Computed effective electron mass and band gap of selected crystals that contain oxygen

Below are the effective electron mass and band gap of 12 crystals that contain oxygen. All values were calculated with WC in FLEUR. Before these calculations, the structures were relaxed with a different method, PBE.

```
crystal    structure  electron mass (mₑ)  band gap (eV)
GaBiO3      P6_3/mmc                 0.3          1.363
La2AlGaO6        R-3                 1.9          4.264
ZrO2        fluorite                 0.8          3.255
SrCaSn2O6     P4/mmm                 0.2          1.086
TiGeO4          Pmmm                 0.5          1.247
BaCaYTaO6      F-43m                 0.6          3.352
Sc2O3           R-3c                 1.7          4.131
LaClO         P4/nmm                 0.8          3.989
GeSn3O8         Cmmm                 0.2          0.525
CaAs2O6        P-31m                 0.4          3.242
AlGa2InO6      P-3m1                 0.2          1.911
ZrTiGe2O6      Fm-3m                 0.3          1.572
```

Crystals with a larger band gap mostly have a larger effective electron mass as well. Compared with TiGeO4, AlGa2InO6 has a larger band gap (1.911 eV against 1.247 eV) but a smaller effective electron mass (0.2 mₑ against 0.5 mₑ), which runs against the trend.